# Band gaps for a set of crystals of four elements

For 12 crystals of four elements, the table gives the band gaps as obtained from HSE06 calculations carried out with the unnamed plane-wave code. Before these calculations, the structures were relaxed with a different method, PBE. Unlike the other columns, the mean atomic mass needs no calculation. It is fixed by the formula alone.

| crystal | band gap (eV) | mean atomic mass (u) |
|---|---|---|
| MoSnH2O6 (R-3) | 2.819 | 31.3 |
| Li4MnCo3O8 (R-3m) | 0.000 | 24.2 |
| SiPb2N2Cl2 (C2/m) | 3.476 | 77.3 |
| Zr2HfSnO8 (Pmm2) | 3.897 | 50.6 |
| Nb4MoCN4 (R3m) | 0.000 | 53.6 |
| KLaTi2O6 (P4/mmm) | 3.262 | 37.0 |
| Ba2SiN2Cl2 (C2/m) | 3.868 | 57.4 |
| Ba2TaSbO6 (P4/mmm) | 0.000 | 67.3 |
| SrTi2PbO6 (Pmn2_1) | 3.138 | 48.7 |
| SrTi2PbO6 (P4mm) | 3.321 | 48.7 |
| La2HfCoO6 (Fm-3m) | 0.000 | 61.1 |
| Sc2Mn2N3Cl3 (P-6m2) | 0.000 | 34.8 |

For these crystals, the mean atomic mass and the band gap appear to be unrelated. If we separate the 3 crystals that contain lead from the others, their mean band gap is 3.312 eV against 1.538 eV.